The transverse speed of sound, density and maximum zone-centre phonon frequency without LO shift given here for 11 crystals that contain molybdenum come from PBE calculations in CP2K.

\begin{tabular}{lrrr}
\hline
crystal & transverse speed of sound (km/s) & density (g/cm³) & max. phonon at Γ, no LO shift (cm⁻¹) \\
\hline
W2MoO9 (Cmmm) & 4.47 & 5.543 & 941.9 \\
ReMoO6 (P4mm) & 4.05 & 5.729 & 914.2 \\
TiMoN2 (Imm2) & 5.67 & 7.174 & 611.3 \\
MoN (NiAs type) & 3.66 & 8.978 & 553.3 \\
MoO3 (ReO3 type) & 5.08 & 4.252 & 523.3 \\
VMoSi2 (Pmmm) & 3.64 & 6.131 & 406.3 \\
AlOs2Mo (Heusler) & 2.84 & 14.466 & 311.5 \\
WMo (Cmmm) & 3.04 & 14.544 & 242.6 \\
TiMo (Cmmm) & 2.38 & 7.450 & 224.8 \\
PtMo3 (Cu3Au type) & 3.01 & 12.739 & 221.2 \\
WMo (CsCl type) & 3.07 & 14.558 & 180.1 \\
\hline
\end{tabular}

A higher transverse speed of sound tends to go with a higher maximum zone-centre phonon frequency without LO shift. WMo (CsCl type) and AlOs2Mo run against the tendency. WMo (CsCl type) has the higher transverse speed of sound, 3.07 km/s against 2.84 km/s, yet the lower maximum zone-centre phonon frequency without LO shift, 180.1 cm⁻¹ against 311.5 cm⁻¹. Likewise, the transverse speed of sound of TiMoN2 is higher than that of W2MoO9 (5.67 km/s against 4.47 km/s), while its maximum zone-centre phonon frequency without LO shift is lower (611.3 cm⁻¹ against 941.9 cm⁻¹). The 3 crystals that contain oxygen have a mean transverse speed of sound of 4.53 km/s, the others one of 3.41 km/s. The transverse speed of sound is highest for TiMoN2 and lowest for TiMo, at 5.67 km/s and 2.38 km/s.